Results for sheets that contain selenium: density of states near the Fermi level and work function

This table collects calculated values of density of states near the Fermi level and work function for 14 sheets that contain selenium. The calculations used PBEsol as implemented in GPAW.

```
crystal     DOS within 0.2 eV of the Fermi level (states/eV per atom)  work function (eV)
Zr2Sn2Se7S                                                      0.194                 5.9
Hf4MoSe10                                                       0.454                 5.4
WSnSe2S2                                                        0.315                 5.3
TiMo2Se6                                                        0.298                 5.2
TaNbTe2Se2                                                      0.915                 5.2
PtWSe2S2                                                        0.480                 5.1
ZrHf2TaSe8                                                      0.310                 5.1
V3Se4                                                           0.978                 5.0
WMo3Se12                                                        0.415                 5.0
WMoSe6                                                          0.388                 4.9
Hf2TeSe2S                                                       0.154                 4.9
Ta2SiSe2                                                        0.330                 4.8
ReWSe4                                                          0.370                 4.3
Ru3Se4                                                          0.759                 4.3
```

The density of states near the Fermi level ranges from 0.154 states/eV per atom for Hf2TeSe2S to 0.978 states/eV per atom for V3Se4. No clear trend links the work function to the density of states near the Fermi level here. A mean density of states near the Fermi level of 0.286 states/eV per atom holds for the 4 crystals that contain sulfur. The rest have a mean of 0.522 states/eV per atom.